# Computed gap between filled and empty levels, maximum shift of a host atom and outward shift of the neighbours of point defects in crystals that contain sulfur

This memo reports gap between filled and empty levels, maximum shift of a host atom and outward shift of the neighbours for 11 point defects in crystals that contain sulfur. All values come from GFN1-xTB calculations in tblite.

```
crystal,crystal structure,defect,gap between filled and empty levels (eV),max. shift of a host atom (Å),mean outward shift of neighbours (Å)
W2SeS3,P3m1,"Se-on-S antisite (site 2 of 3), cell of 24 atoms",1.52,0.02,0.017
W3MoS8,P-6m2,"Mo-on-W antisite (site 1 of 2), cell of 48 atoms",0.93,0.03,0.025
WMoS4,P-3m1,"W-on-Mo antisite, cell of 48 atoms",0.72,0.03,-0.031
WMoSe2S2,P3m1,"W-on-Mo antisite, cell of 24 atoms",1.20,0.04,-0.035
W4SeS7,Pm,"S vacancy (site 1 of 7), cell of 23 atoms",0.28,0.08,-0.059
W2MoS6,–,"S-on-Mo antisite, sheet, cell of 36 atoms",0.58,0.09,-0.007
W2Se3S,P3m1,"S-on-W antisite (next to 6 Se), cell of 24 atoms",0.00,0.13,-0.005
WMo3Se5S3,P3m1,"S vacancy (site 1 of 3), cell of 35 atoms",0.68,0.20,-0.153
MoS2,R3m,"S vacancy (site 2 of 2), +1.5% biaxial strain in the (0001) plane, cell of 35 atoms",0.78,0.20,-0.095
PtS,P4_2/mmc,"S-on-Pt antisite, −0.75% biaxial strain in the (001) plane, cell of 32 atoms",0.18,0.25,-0.097
WMoSeS3,P3m1,"S-on-Mo antisite (next to 6 S), cell of 36 atoms",0.00,0.33,-0.008
```

Crystals with a larger gap between filled and empty levels mostly have a smaller maximum shift of a host atom. The trend fails for the S vacancy in MoS2 against the S vacancy in W4SeS7: the S vacancy in MoS2 leads in gap between filled and empty levels (0.78 eV against 0.28 eV), but its maximum shift of a host atom is larger (0.20 Å against 0.08 Å).